The table below lists the band gaps of 11 crystals of space group C2/m, calculated with HSE06 in VASP 6.6.1. All calculations start from geometries relaxed with r2SCAN+D3(BJ). Unlike the other columns, the mean atomic mass is not obtained from the calculations but from the composition.

```
crystal	band gap (eV)	mean atomic mass (u)
InSbSe3	0.0	95
Se	0.0	79
ZnHgSe2	0.0	106
Pt3SnTe8	0.0	144
BiSbTe2Se	0.4	133
BiSbTe3	0.5	143
As2Te3	0.7	107
Bi6Te7Se2	0.9	154
BiSbSe3	1.0	114
Sb2Se3	1.0	96
BiSbS3	1.6	85
```

The band gap decreases monotonically in the series BiSbS3 1.6 eV, BiSbSe3 1.0 eV, BiSbTe3 0.5 eV, in which one element descends through its group. Comparing the band gap with the mean atomic mass across the table reveals no clear pattern. Averaged over the 5 crystals that contain bismuth, the band gap is 0.9 eV. For the others the average is 0.3 eV.